The table below lists the densities of states near the Fermi level of 10 crystals that contain gallium, calculated with rSCAN in GPAW 26.7.0. The structures themselves were relaxed with PBEsol, not with the method used for the values. Mean atomic masses were taken from the formulas, not from the calculations.

| crystal | structure | DOS within 0.2 eV of the Fermi level (states/eV per atom) | mean atomic mass (u) |
|---|---|---|---|
| Al3Ga2 | Immm | 0.4 | 44 |
| LaGaHg | P-6m2 | 0.7 | 136 |
| AlGa | CsCl type | 0.4 | 48 |
| Al2Ga | C2/m | 0.4 | 41 |
| SrGa2 | P6/mmm | 0.4 | 76 |
| La2TiGaS6 | Fm-3m | 0.5 | 59 |
| MgGaHC | P4/mmm | 0.1 | 27 |
| SrGa4 | I4/mmm | 0.2 | 73 |
| HfGaCo | P-62m | 0.6 | 102 |
| LaMgGa | P-6m2 | 0.9 | 78 |

The highest density of states near the Fermi level in the table belongs to LaMgGa (0.9 states/eV per atom), the lowest to MgGaHC (0.1 states/eV per atom). In most cases a crystal with a higher mean atomic mass than another also has a higher density of states near the Fermi level. An exception is SrGa4: its mean atomic mass is higher than that of Al3Ga2 (73 u against 44 u), yet its density of states near the Fermi level is lower (0.2 states/eV per atom against 0.4 states/eV per atom). The 3 crystals that contain lanthanum have a mean density of states near the Fermi level of 0.7 states/eV per atom, the others one of 0.4 states/eV per atom.